Data for point defects in crystals that contain titanium: calculated defect formation energy and density of states near the Fermi level

The table below lists the defect formation energy and density of states near the Fermi level of 15 point defects in crystals that contain titanium. All values were calculated with PBE in VASP.

| crystal | crystal structure | defect | defect formation energy (eV) | DOS within 0.4 eV of the Fermi level (states/eV per atom) |
|---|---|---|---|---|
| Ti3Al2MoN2 | P3m1 | Mo vacancy, cell of 31 atoms | 1.163 | 0.5 |
| HfTiW4 | F-43m | Hf-on-W antisite, cell of 24 atoms | 0.813 | 0.6 |
| Ti4Cr2CN | P-3m1 | C vacancy, cell of 31 atoms | 1.793 | 0.9 |
| TiMoC | P3m1 | Mo interstitial, cell of 28 atoms | 5.666 | 0.5 |
| Ti2AlC | P6_3/mmc | Al vacancy, cell of 31 atoms | 2.870 | 0.5 |
| TiWC | P3m1 | W interstitial, cell of 28 atoms | 7.559 | 0.4 |
| Ti4C3N | R-3m | C vacancy (site 2 of 2), cell of 31 atoms | 1.010 | 0.3 |
| Ti2TaAl8Ru | Amm2 | Al-on-Ti antisite (site 1 of 2), cell of 36 atoms | 1.813 | 0.5 |
| TiIrO4 | Cmmm | Ti vacancy, cell of 23 atoms | 9.225 | 0.6 |
| Ti3CN2 | P-3m1 | N-on-C antisite, cell of 24 atoms | -1.634 | 0.4 |
| TiWC2 | R-3m | Ti vacancy, cell of 27 atoms | 4.697 | 0.3 |
| Ti | hcp | Ti vacancy, +2.4% biaxial strain in the (0001) plane, cell of 35 atoms | 2.118 | 1.3 |
| ZrHfTi2W8 | P3m1 | Ti vacancy (next to 1 Hf, 3 Ti and 12 W), cell of 35 atoms | 5.565 | 0.7 |
| Ti2SiGe | Pmmm | Ti-on-Si antisite, cell of 32 atoms | 0.699 | 0.8 |
| TiTaSiC3 | Imm2 | Ta-on-Ti antisite, cell of 30 atoms | 0.611 | 0.4 |

The highest defect formation energy in the table belongs to the Ti vacancy in TiIrO4 (9.225 eV). The lowest defect formation energy belongs to the N-on-C antisite in Ti3CN2 (-1.634 eV). The density of states near the Fermi level does not follow the defect formation energy in any clear way across the crystals listed. The 4 crystals that contain nitrogen have a mean defect formation energy of 0.583 eV. For the others the mean is 3.785 eV. All defects considered here carry no charge. Their energies refer to atoms exchanged with the pure elements.